In the table below are the volume per atom and band gap of 9 crystals of 5 elements. These values were not taken from elsewhere but calculated by us with HSE06+D3 in VASP. We list the mean atomic mass only for reference, since it follows from the chemical formula and not from the calculations.

```
crystal,mean atomic mass (u),volume per atom (Å³),band gap (eV)
Bi4Sb2Te3Se4S2 (P-1),122.8,29.794,1.3
BiSb5Te3Se4S2 (P1),105.4,28.958,1.2
PTeH2C8F3 (P-1),20.9,13.819,1.7
AsH2C8SF3 (P-1),17.5,13.038,1.8
TeH5C9ClO (P-1),17.2,12.531,1.6
H2C9S2N2Cl2 (P-1),16.1,14.218,2.0
H5SeC9ClO (P-1),14.3,11.815,1.9
H2C8SNF3 (P-1),13.4,12.178,3.1
H3C4S2NO (P-1),13.2,12.751,2.0
```

On the whole, crystals with a larger band gap tend to have a lower mean atomic mass, although the trend is not without exceptions. Against this trend, Bi4Sb2Te3Se4S2 combines a larger band gap than BiSb5Te3Se4S2 (1.3 eV versus 1.2 eV) with a mean atomic mass that is higher (122.8 u versus 105.4 u). Taking the mean band gap separately, we obtain 2.4 eV for the 3 crystals that contain nitrogen and 1.6 eV for all others.